The table lists mean nearest-neighbour distance and density for 7 crystals that contain indium, calculated with MS-B86bl in VASP. Mean atomic masses follow from the chemical formulas and are not results of the calculations.

\begin{tabular}{lrrrr}
\hline
crystal & structure & mean atomic mass (u) & mean nearest-neighbour distance (Å) & density (g/cm³) \\
\hline
InAlN2 & Pmn2\_1 & 42 & 1.9568 & 5.4 \\
AlIn3P3N & P3m1 & 60 & 2.3614 & 4.5 \\
AlInSe2 & Pmmm & 75 & 2.6412 & 5.1 \\
InAs & zinc blende & 95 & 2.6636 & 5.4 \\
In4CoPd & P4/mmm & 104 & 2.6879 & 8.4 \\
GaInSb2 & P3m1 & 107 & 2.7252 & 5.5 \\
In4Bi3Sb & I4mm & 151 & 3.0763 & 8.4 \\
\hline
\end{tabular}

For In4CoPd and GaInSb2, the mean nearest-neighbour distance is nearly equal (2.6879 Å, 2.7252 Å), whereas the density is clearly not (8.4 g/cm³, 5.5 g/cm³). A larger mean nearest-neighbour distance generally goes with a higher density in this set.

Against this tendency, AlInSe2 has a larger mean nearest-neighbour distance than InAlN2 (2.6412 Å against 1.9568 Å) and still a lower density (5.1 g/cm³ against 5.4 g/cm³). Separating the 3 crystals that contain aluminium gives a mean density of 5.0 g/cm³ for them and 6.9 g/cm³ for the rest.